# Point defects in crystals that contain niobium: density of states near the Fermi level and maximum shift of a host atom

The density of states near the Fermi level and maximum shift of a host atom below are computed values. We got them with GFN1-xTB in tblite, for 10 point defects in crystals that contain niobium.

```
crystal     crystal structure                                            defect  DOS within 0.4 eV of the Fermi level (states/eV per atom)  max. shift of a host atom (Å)
NbSe2                       –               Se vacancy, sheet, cell of 35 atoms                                                        1.0                          1.446
NbS2                        –         Nb-on-S antisite, sheet, cell of 36 atoms                                                        1.0                          0.228
Nb3S4                  P6_3/m                  C interstitial, cell of 29 atoms                                                        0.7                          0.687
NbMoS4                  P-3m1                      Mo vacancy, cell of 35 atoms                                                        0.5                          0.373
NbW2Se3S3                   –  W vacancy (site 2 of 2), sheet, cell of 26 atoms                                                        0.5                          0.429
NbMo3Se3S5               P3m1        Se vacancy (site 1 of 3), cell of 35 atoms                                                        0.3                          0.201
NbW2MoS8                P-6m2                       W vacancy, cell of 35 atoms                                                        0.3                          0.318
NbWMo2S8                 P3m1  W-on-Mo antisite (site 1 of 2), cell of 36 atoms                                                        0.2                          0.031
NbW3SeS7                   Pm         S vacancy (site 7 of 7), cell of 23 atoms                                                        0.2                          0.203
NbW3S8                   Pmm2         S vacancy (site 2 of 4), cell of 23 atoms                                                        0.2                          0.195
```

Put the density of states near the Fermi level next to the maximum shift of a host atom. Mostly, when one goes up, so does the other. But look at the Nb-on-S antisite in NbS2 and the W vacancy in NbW2Se3S3. The Nb-on-S antisite in NbS2 has the higher density of states near the Fermi level, 1.0 states/eV per atom against 0.5 states/eV per atom. Yet its maximum shift of a host atom is smaller: 0.228 Å against 0.429 Å. Split the table. The 5 crystals that contain tungsten have a mean maximum shift of a host atom of 0.235 Å. The others have 0.587 Å. Which crystal has the largest maximum shift of a host atom? That's the Se vacancy in NbSe2, at 1.446 Å. The smallest belongs to the W-on-Mo antisite in NbWMo2S8, at 0.031 Å.